Computed electron affinity, ionisation energy and band gap of films that contain cadmium

Values of electron affinity, ionisation energy and band gap were calculated for 6 films that contain cadmium using r2SCAN+rVV10 in VASP and are tabulated here. The crystal structures were relaxed with PBEsol before these calculations.

| crystal | crystal structure | film | electron affinity (eV) | ionisation energy (eV) | band gap (eV) |
|---|---|---|---|---|---|
| Mg4CdS5(100) | I-4m2 | 4.0 Å | 3.11 | 6.48 | 3.37 |
| Cd2As2O7(110) | C2/m | 5.5 Å | 5.20 | 7.84 | 2.65 |
| MgCd2Te3(010) | Imm2 | 20.6 Å | 3.83 | 5.82 | 1.99 |
| CdPbTeSe(11-20) | R3m | 6.4 Å | 3.19 | 5.14 | 1.95 |
| CdHgS2(11-20) | P3m1 | 8.3 Å | 4.46 | 6.15 | 1.69 |
| Cd2SeS(110) | P4/mmm | 13.8 Å | 5.10 | 5.26 | 0.15 |

In general, a larger band gap goes with a higher ionisation energy in this table. Compare Mg4CdS5(100) and Cd2As2O7(110): the band gap is 3.37 eV for Mg4CdS5(100) and 2.65 eV for Cd2As2O7(110), so Mg4CdS5(100) has the larger band gap. Its ionisation energy is nevertheless lower, at 6.48 eV against 7.84 eV. Across the table, Cd2As2O7(110) is at the top end of the ionisation energy range with 7.84 eV, and CdPbTeSe(11-20) is at the bottom end with 5.14 eV.